### Work function and density of states near the Fermi level of films with (001) faces

For 17 films with (001) faces, the work function and density of states near the Fermi level were calculated with BLYP in SIESTA 5.4.2 and collected in the table below. The structures used here had first been relaxed with PBEsol.

| crystal | crystal structure | film | work function (eV) | DOS within 0.2 eV of the Fermi level (states/eV per atom) |
|---|---|---|---|---|
| Ti2Co(001) | I4/mmm | 9.5 Å | 2.97 | 1.4 |
| CoPd(001) | C2/m | 13.1 Å | 4.38 | 1.2 |
| AlW2(001) | Fmmm | 13.1 Å | 4.80 | 0.8 |
| ZrSi(001) | Pnma | 7.9 Å | 3.18 | 0.8 |
| MgAl2Cu(001) | Cmcm | 3.5 Å | 3.43 | 0.8 |
| W2Mo(001) | I4/mmm | 18.9 Å | 3.23 | 0.8 |
| TiSi(001) | Pnma | 12.4 Å | 3.42 | 0.8 |
| TiSi2(001) | Fddd | 10.6 Å | 3.13 | 0.6 |
| Al4Ni3(001) | C2/m | 9.1 Å | 3.77 | 0.5 |
| MnSi(001) | P2_13 | 8.9 Å | 3.72 | 0.5 |
| NiGe(001) | Pnma | 5.7 Å | 3.93 | 0.5 |
| MnTe2(001) | Pa-3 | 6.3 Å | 4.04 | 0.5 |
| Al6Ni5Pd(001) | C2/m | 18.4 Å | 4.08 | 0.4 |
| BaPtAs(001) | P2_13 | 10.1 Å | 2.58 | 0.4 |
| Li2Pt3B(001) | P4_332 | 8.4 Å | 3.97 | 0.3 |
| HfN(001) | rock salt | 6.7 Å | 1.62 | 0.3 |
| Cu2AgSn(001) | Cmcm | 8.8 Å | 4.05 | 0.3 |

AlW2(001) came out with the largest work function (4.80 eV), while HfN(001) had the smallest (1.62 eV). Knowing the work function of a crystal here gave no clear indication of its density of states near the Fermi level.